**Crystals of space group P2_1/c that contain oxygen: lattice parameter b, mean nearest-neighbour distance, density and band gap**

Below are lattice parameter b, mean nearest-neighbour distance, density and band gap for 11 crystals of space group P2_1/c that contain oxygen. They come from calculations with PBE, carried out in GPAW 26.7.0.

\begin{tabular}{lrrrr}
\hline
crystal & b (Å) & mean nearest-neighbour distance (Å) & density (g/cm³) & band gap (eV) \\
\hline
ZrHfO4 & 4.887 & 2.11 & 7.144 & 3.7 \\
Sr2ZnWO6 & 5.677 & 2.08 & 6.699 & 3.1 \\
ZrSnO4 & 5.178 & 2.09 & 6.515 & 2.8 \\
NbInO4 & 5.064 & 2.01 & 6.447 & 2.4 \\
TiO2 & 4.910 & 1.92 & 4.434 & 2.3 \\
YNbO4 & 4.991 & 2.02 & 5.129 & 2.2 \\
TaNO & 5.067 & 2.04 & 10.721 & 1.9 \\
NbNO & 5.047 & 2.01 & 6.305 & 1.6 \\
Pb2O3 & 5.741 & 2.21 & 9.480 & 1.1 \\
NbWO4 & 5.054 & 2.03 & 8.846 & 0.0 \\
NbVO4 & 4.966 & 2.02 & 5.630 & 0.0 \\
\hline
\end{tabular}

Mean nearest-neighbour distance and band gap do not appear to be connected in any clear way here. Taking the 5 crystals that contain niobium separately, their mean band gap comes to 1.2 eV, while the others average 2.5 eV. With mean nearest-neighbour distances of 2.02 Å and 2.03 Å, YNbO4 and NbWO4 are close in mean nearest-neighbour distance, yet the band gap is 2.2 eV for YNbO4 and 0.0 eV for NbWO4.